## Crystals that contain gallium: effective hole mass and effective electron mass

For 7 crystals that contain gallium, we calculated the effective hole mass and effective electron mass with PBE, running GPAW with local orbitals. Here is what came out. All geometries come from an earlier relaxation with PBEsol. The mean atomic mass in the table follows from the formula alone, so no calculation was needed for it.

| crystal | mean atomic mass (u) | hole mass (mₑ) | electron mass (mₑ) |
|---|---|---|---|
| AlGa3O6 (Cm) | 33.2 | 3.241 | 0.27 |
| Ga4SeS3 (Pm) | 56.8 | 0.557 | 0.37 |
| ZnGa2Se4 (I-4) | 74.4 | 0.284 | 0.14 |
| GaBP2 (P-4m2) | 35.6 | 0.245 | 0.26 |
| Ga2In2AsP3 (Pm) | 67.1 | 0.122 | 0.06 |
| Ga2In2SbP3 (Fmm2) | 73.0 | 0.106 | 0.05 |
| Al2GaInSb4 (P1) | 90.7 | 0.099 | 0.04 |

None of the other crystals reaches the effective electron mass of Ga4SeS3, which is 0.37 mₑ, and none goes below that of Al2GaInSb4, which is 0.04 mₑ. On the whole, the effective hole mass follows the effective electron mass upward, although some crystals may not fit the trend. A case that breaks the pattern is Ga4SeS3 next to AlGa3O6. Its effective electron mass is larger, 0.37 mₑ compared with 0.27 mₑ, and still its effective hole mass is smaller, 0.557 mₑ compared with 3.241 mₑ. Splitting the table, we find a mean effective electron mass of 0.05 mₑ for the 3 crystals that contain indium and 0.26 mₑ for the others.